For 12 crystals of space group P4/mmm that contain chlorine, we calculated the effective electron mass, density and effective hole mass with PBEsol in GPAW 26.7.0, and the results are gathered in the table below. Unlike the other columns, the mean atomic mass needs no calculation of the crystal. The formula fixes it.

```
crystal     electron mass (mₑ)  density (g/cm³)  hole mass (mₑ)  mean atomic mass (u)
NaTlCl2                    0.5             5.25            0.95                  74.6
CsPbBr2Cl                  0.2             4.60            0.14                 107.1
CsCdBrCl2                  0.2             4.44            0.49                  79.2
CsPbBrCl2                  0.2             4.39            0.15                  98.2
CsRbPb2Cl6                 0.2             4.00            0.17                  84.5
NaInICl                    0.2             3.78            0.14                  75.0
CsNaPb2Cl6                 0.3             3.73            0.17                  78.3
Rb2CdPbCl6                 0.4             3.70            0.23                  70.3
Cs2LiGaCl6                 0.6             3.55            1.50                  55.5
Cs2NaGaCl6                 0.6             3.46            1.69                  57.1
CsRbSn2Cl6                 0.1             3.33            0.06                  66.8
Cs2SrSnCl6                 0.3             3.29            0.19                  68.5
```

There is a general tendency for the density to be higher in crystals whose mean atomic mass is higher. An exception appears with CsRbPb2Cl6 and NaTlCl2. The density of CsRbPb2Cl6 is lower (4.00 g/cm³, against 5.25 g/cm³ for NaTlCl2), even though CsRbPb2Cl6 has the higher mean atomic mass (84.5 u, against 74.6 u). The atoms of CsRbPb2Cl6 are heavier than those of NaTlCl2, yet CsRbPb2Cl6 is the less dense crystal. This is because its volume per atom, 35.14 Å³, exceeds that of NaTlCl2, 23.59 Å³, by enough to outweigh the heavier atoms. NaTlCl2 has the highest density of the table, 5.25 g/cm³. At the other end is Cs2SrSnCl6, with 3.29 g/cm³. The 3 crystals that contain bromine have a mean density of 4.48 g/cm³, while the others have a mean of 3.79 g/cm³.